**Crystals of space group C2/m: band gap and formation energy**

We consider 6 crystals of space group C2/m. Their band gap and formation energy, given in the table, are results of LDA calculations carried out in Quantum ESPRESSO 7.5. Unlike the other columns, the mean atomic mass is not calculated but obtained from the formula of each crystal.

```
crystal   mean atomic mass (u)  band gap (eV)  formation energy (eV/atom)
ScGaN2                    35.7            1.1                       -1.29
Sc2GaN3                   33.6            0.5                       -1.63
Sc2AlN3                   26.5            0.2                       -2.00
Sb4Te3S3                  96.6            0.0                       -0.20
Co4Ru3                    77.0            0.0                        0.15
Sc2BN3                    23.8            0.0                       -1.24
```

A general tendency may be observed here: the larger the band gap, the lower, as a rule, the formation energy. The tendency does not hold in every case. Compare ScGaN2 and Sc2AlN3: the former has the larger band gap (1.1 eV against 0.2 eV), but its formation energy is higher (-1.29 eV/atom against -2.00 eV/atom). Consider the series Sc2BN3 0.0 eV, Sc2AlN3 0.2 eV, Sc2GaN3 0.5 eV. Only one element is exchanged, moving down a group, and the band gap increases with every step.